## Computed mean nearest-neighbour distance, formation energy and density of selected crystals of space group P6_3/mmc that contain phosphorus

The table lists the mean nearest-neighbour distance, formation energy and density of 8 crystals of space group P6_3/mmc that contain phosphorus, calculated with PET-OMat-S in UPET. The column for mean atomic mass follows from the formula of each crystal and does not depend on the calculations.

| crystal | mean nearest-neighbour distance (Å) | mean atomic mass (u) | formation energy (eV/atom) | density (g/cm³) |
|---|---|---|---|---|
| NbP | 2.460 | 61.94 | −0.55 | 5.244 |
| SrCuP | 2.653 | 60.71 | −0.83 | 4.810 |
| Nb2PC | 2.328 | 57.20 | −0.76 | 6.865 |
| CaCuP | 2.569 | 44.87 | −0.88 | 4.027 |
| MgCuP | 2.463 | 39.61 | −0.40 | 4.203 |
| K3P | 3.325 | 37.07 | −0.23 | 1.698 |
| AlP | 2.369 | 28.98 | −0.36 | 2.424 |
| Na3P | 2.890 | 24.99 | −0.35 | 1.755 |

The highest formation energy belongs to K3P, at −0.23 eV/atom, while CaCuP has the lowest, at −0.88 eV/atom. The mean atomic mass and the formation energy tend to move in opposite directions: a higher mean atomic mass usually goes with a lower formation energy. An exception is NbP, whose mean atomic mass of 61.94 u is higher than that of CaCuP (44.87 u), while its formation energy, −0.55 eV/atom, is higher than that of CaCuP, −0.88 eV/atom. The formation energy does not change in one direction along the series MgCuP −0.40 eV/atom, CaCuP −0.88 eV/atom, SrCuP −0.83 eV/atom, although only one element moves down its group.